# Band gap and effective electron mass in a set of crystals of two elements

For this part of the report we calculated the band gap and effective electron mass of 7 crystals of two elements using LDA in ABINIT, and the results are collected in the table. We did not relax the structures in this step. They had already been relaxed with r2SCAN.

| crystal | band gap (eV) | electron mass (mₑ) |
|---|---|---|
| SiO2 (P6_222) | 5.48 | 0.5 |
| RbN3 (P4/mmm) | 3.60 | 0.6 |
| TiO2 (P6_222) | 3.36 | 1.2 |
| SnO2 (P6_222) | 1.88 | 0.3 |
| SiC (zinc blende) | 1.33 | 0.3 |
| SnC (zinc blende) | 0.82 | 0.1 |
| K3Sb (Fm-3m) | 0.60 | 0.1 |

SiO2 comes out with the largest band gap in the table, 5.48 eV, while K3Sb has the smallest, 0.60 eV. In general, the effective electron mass and the band gap go up together, although not in every case. This does not hold for TiO2 and SiO2, though: the effective electron mass of TiO2 is larger (1.2 mₑ compared with 0.5 mₑ), yet its band gap is smaller than that of SiO2 (3.36 eV compared with 5.48 eV). On average, the band gap is 3.57 eV for the 3 crystals that contain oxygen and 1.59 eV for the rest.

The band gaps here come from LDA, which usually gives values smaller than measured ones.